### Volume per atom and density of crystals of space group P4mm

For 11 crystals of space group P4mm, the table reports the volume per atom and density, computed at the HSE06 level in the unnamed code.

| crystal | volume per atom (Å³) | density (g/cm³) |
|---|---|---|
| CsNbO3 | 18.102 | 5.024 |
| TiVCN | 9.101 | 5.694 |
| Zr2Ti2CuAg | 18.319 | 6.792 |
| Ti2Nb2CN3 | 10.100 | 6.897 |
| Ti2Mo2SiGe | 15.485 | 6.941 |
| TaVSi2P2 | 13.942 | 6.948 |
| TiMoCN | 9.787 | 7.204 |
| Nb2V2CN3 | 9.716 | 7.300 |
| La2SnPbO2 | 23.746 | 7.409 |
| TaVSi2AsP | 14.471 | 7.534 |
| HfTiCN | 10.960 | 9.559 |

No systematic connection between the density and the volume per atom is apparent in these data. The density of a crystal is obtained by dividing its mean atomic mass by its volume per atom. If the mass is given in u and the volume in Å³, the quotient is multiplied by 1.6605 to give g/cm³.